# The mean nearest-neighbour distance, formation energy and effective hole mass of crystals of space group Cm

Below, the mean nearest-neighbour distance, formation energy and effective hole mass of 14 crystals of space group Cm are shown. These values were obtained from PBE+D3(BJ) calculations in VASP.

| crystal | mean nearest-neighbour distance (Å) | formation energy (eV/atom) | hole mass (mₑ) |
|---|---|---|---|
| ZrHf3N4Cl4 | 2.317 | −1.981 | 1.0 |
| Zr2Hf2Se3S5 | 2.571 | −1.548 | 0.3 |
| W2Mo2SeS7 | 2.411 | −0.932 | 0.7 |
| W3Se2S4 | 2.434 | −0.812 | 0.7 |
| WSeS | 2.450 | −0.744 | 0.7 |
| Mo4Se7S | 2.495 | −0.718 | 0.9 |
| In2SeS | 2.578 | −0.528 | 0.2 |
| Ga2In2TeS3 | 2.460 | −0.516 | 0.3 |
| PtSn2SeS5 | 2.476 | −0.502 | 0.5 |
| W4TeSe7 | 2.551 | −0.485 | 0.9 |
| PtSn3Se2S6 | 2.528 | −0.470 | 0.6 |
| Bi4TeSe2S3 | 2.852 | −0.366 | 0.3 |
| In2TeSe | 2.726 | −0.362 | 0.2 |
| Bi3SbTe3SeS2 | 2.835 | −0.267 | 0.2 |

When the crystals are compared, a higher formation energy is usually matched by a larger mean nearest-neighbour distance. Ga2In2TeS3 is an exception. Its formation energy is higher than that of Zr2Hf2Se3S5 (−0.516 eV/atom against −1.548 eV/atom). Yet its mean nearest-neighbour distance, 2.460 Å, is smaller than that of Zr2Hf2Se3S5, 2.571 Å. Of all entries, the mean nearest-neighbour distance of Bi4TeSe2S3 is largest (2.852 Å). That of ZrHf3N4Cl4 is smallest (2.317 Å).